Calculated values of Poisson's ratio and band gap for 8 crystals of space group P-43m that contain nitrogen follow. Method: PBEsol. Program: unnamed code.

| crystal | Poisson's ratio | band gap (eV) |
|---|---|---|
| In3BN4 | 0.300 | 0.000 |
| In4PN3 | 0.331 | 0.000 |
| ScAl3N4 | 0.310 | 3.176 |
| AlIn3N4 | 0.312 | 0.491 |
| B4PN3 | 0.147 | 1.516 |
| Ga4PN3 | 0.269 | 0.000 |
| Al3InN4 | 0.276 | 2.462 |
| Al4PN3 | 0.275 | 0.000 |

Of these crystals, In4PN3 has the highest Poisson's ratio, at 0.331, and B4PN3 the lowest Poisson's ratio, at 0.147. Across these crystals, band gap and Poisson's ratio vary without a clear connection. Crystals that contain indium (4 in the table) average 0.305 in Poisson's ratio, the remaining ones 0.250.